### Films with (110) faces: band gap, ionisation energy, surface energy and electron affinity

For 8 films with (110) faces I give here the band gap, ionisation energy, surface energy and electron affinity. The values come from my own calculations with PBE, run in GPAW 26.7.0.

<table>
<tr><th>crystal</th><th>crystal structure</th><th>film</th><th>band gap (eV)</th><th>ionisation energy (eV)</th><th>surface energy (J/m²)</th><th>electron affinity (eV)</th></tr>
<tr><td>InAlN2(110)</td><td>I-42d</td><td>10.1 Å</td><td>1.0</td><td>5.29</td><td>1.716</td><td>4.3</td></tr>
<tr><td>Li3As(110)</td><td>Fm-3m</td><td>6.5 Å</td><td>0.7</td><td>4.14</td><td>0.698</td><td>3.4</td></tr>
<tr><td>ZnGeAs2(110)</td><td>I-42d</td><td>10.2 Å</td><td>0.4</td><td>4.96</td><td>0.576</td><td>4.5</td></tr>
<tr><td>BaTe(110)</td><td>rock salt</td><td>10.0 Å</td><td>1.6</td><td>4.07</td><td>0.482</td><td>2.5</td></tr>
<tr><td>CdF2(110)</td><td>fluorite</td><td>7.7 Å</td><td>2.8</td><td>7.45</td><td>0.477</td><td>4.7</td></tr>
<tr><td>InAgS2(110)</td><td>I-42d</td><td>8.4 Å</td><td>1.2</td><td>5.84</td><td>0.340</td><td>4.7</td></tr>
<tr><td>ZnSe(110)</td><td>zinc blende</td><td>8.0 Å</td><td>1.9</td><td>5.73</td><td>0.312</td><td>3.9</td></tr>
<tr><td>K2IBr(110)</td><td>P4/mmm</td><td>14.8 Å</td><td>3.3</td><td>5.25</td><td>0.120</td><td>2.0</td></tr>
</table>

The ionisation energy ranges from 4.07 eV for BaTe(110) to 7.45 eV for CdF2(110). On the whole, the ionisation energy is higher where the electron affinity is larger. The tendency does not hold for Li3As(110) and K2IBr(110): with 3.4 eV the electron affinity of Li3As(110) is larger than the 2.0 eV of K2IBr(110), while the ionisation energy of Li3As(110), 4.14 eV, is lower than that of K2IBr(110), 5.25 eV.